## Calculated minimum direct gap and effective hole mass of crystals with the rock-salt structure

Calculations with r2SCAN, carried out in Quantum ESPRESSO, provide the minimum direct gap and effective hole mass of the 15 crystals with the rock-salt structure listed in the table below. Structural relaxation had been carried out beforehand with PBEsol, and the resulting structures were used without further change.

```
crystal	minimum direct gap (eV)	hole mass (mₑ)
SrS	3.38	0.5
CsF	6.21	1.9
MgS	4.67	0.5
MgO	5.49	0.9
CaS	3.66	0.5
NaI	4.53	0.8
RbBr	4.85	1.4
KCl	5.82	1.7
CsI	4.56	1.3
RbI	4.49	1.2
NaCl	5.94	1.3
BaS	2.65	0.6
ZnO	2.93	0.8
SrO	3.90	0.9
LiCl	7.39	1.1
```

As one element is replaced by its heavier group neighbours (LiCl 1.1 mₑ, NaCl 1.3 mₑ, KCl 1.7 mₑ), the effective hole mass grows steadily. The effective hole mass and the minimum direct gap tend to increase together: crystals with a larger effective hole mass mostly show a larger minimum direct gap. The tendency does not hold for RbBr and LiCl. The effective hole mass is 1.4 mₑ for RbBr and 1.1 mₑ for LiCl, but the minimum direct gap of RbBr, 4.85 eV, is smaller than the 7.39 eV of LiCl.